# Computed formation energy and density for a set of crystals of space group Pmmm

For 9 crystals of space group Pmmm, the formation energy and density were calculated with PBEsol in VASP. The results follow. The column of mean atomic mass derives from composition alone.

| crystal | formation energy (eV/atom) | mean atomic mass (u) | density (g/cm³) |
|---|---|---|---|
| CoIrRuW | -0.1616 | 134 | 16.830 |
| MnFe2Co5Pt4 | -0.0974 | 103 | 13.886 |
| Ta3VSi4 | -0.3081 | 88 | 9.900 |
| Ti2NbVSe8 | -0.7969 | 73 | 5.567 |
| HfNb3Si4 | -0.4415 | 71 | 7.488 |
| TaRuO4 | -1.9591 | 58 | 8.619 |
| TaNbO5 | -2.8243 | 51 | 6.095 |
| Hf2SiGeO8 | -2.7878 | 49 | 7.583 |
| ZrTi2WO8 | -2.8370 | 42 | 6.126 |

Of all entries, MnFe2Co5Pt4 has the highest formation energy, at -0.0974 eV/atom. ZrTi2WO8 has the lowest, at -2.8370 eV/atom. The mean atomic mass and the formation energy broadly increase together across the table. CoIrRuW and MnFe2Co5Pt4 depart from this. CoIrRuW has the higher mean atomic mass (134 u against 103 u), yet its formation energy is lower (-0.1616 eV/atom against -0.0974 eV/atom).